The 16 crystals of space group P3m1 in the table come with their mean nearest-neighbour distances. These are MACE-MPA-0 results from MACE 0.3.16. The mean atomic mass is not a calculated result. It follows from the formula.

| crystal | mean atomic mass (u) | mean nearest-neighbour distance (Å) |
|---|---|---|
| MgZnTe2 | 86 | 2.74 |
| TiCu | 56 | 2.66 |
| Mg2Cd2HgSe5 | 87 | 2.65 |
| GaIn5SbAs5 | 95 | 2.65 |
| AlGaSbAs | 73 | 2.55 |
| Ge2SnPb5C4 | 112 | 2.44 |
| Co4PtRu2Si2Ge2 | 76 | 2.40 |
| HfMoN2 | 76 | 2.24 |
| ZrSnC2 | 58 | 2.18 |
| YScTi2O6 | 33 | 2.17 |
| Si5Ge5C2 | 44 | 2.16 |
| ZrMoN | 67 | 2.16 |
| MgZn2GeO4 | 36 | 2.01 |
| Si2C | 23 | 1.99 |
| ScAl3N4 | 23 | 1.93 |
| Sc2BN3 | 24 | 1.83 |

On the whole, the mean nearest-neighbour distance is larger in crystals whose mean atomic mass is higher. Co4PtRu2Si2Ge2 breaks the pattern when set beside TiCu. Its mean atomic mass is higher (76 u against 56 u). Its mean nearest-neighbour distance, however, is smaller (2.40 Å against 2.66 Å).